Below you'll find bulk modulus, electronic permittivity and static permittivity for 6 crystals that contain indium. These are calculated values. I used the unnamed code with r2SCAN.

```
crystal           bulk modulus (GPa)  electronic relative permittivity  static relative permittivity
InPS4 (I-4)                       22                             5.118                           8.5
InAgS2 (R-3m)                     76                             6.265                          10.0
Y2InN3 (P-3m1)                   172                             7.959                          40.2
ScInN2 (R-3m)                    200                             8.129                          40.1
Sc2InN3 (P-3m1)                  205                             8.377                          41.5
Sc4AlInN6 (C2/m)                 213                             8.137                          43.1
```

If you sort by bulk modulus, the electronic permittivity mostly rises along with it. A higher bulk modulus tends to mean a higher electronic permittivity. Sc2InN3 and Sc4AlInN6 are a counterexample. With 213 GPa against 205 GPa, Sc4AlInN6 has the higher bulk modulus. But its electronic permittivity is lower: 8.137, against 8.377 for Sc2InN3.

For bulk modulus, Sc4AlInN6 is at the top with 213 GPa. InPS4 is at the bottom with 22 GPa. The mean bulk modulus is 206 GPa for the 3 crystals that contain scandium. For all others it is 90 GPa.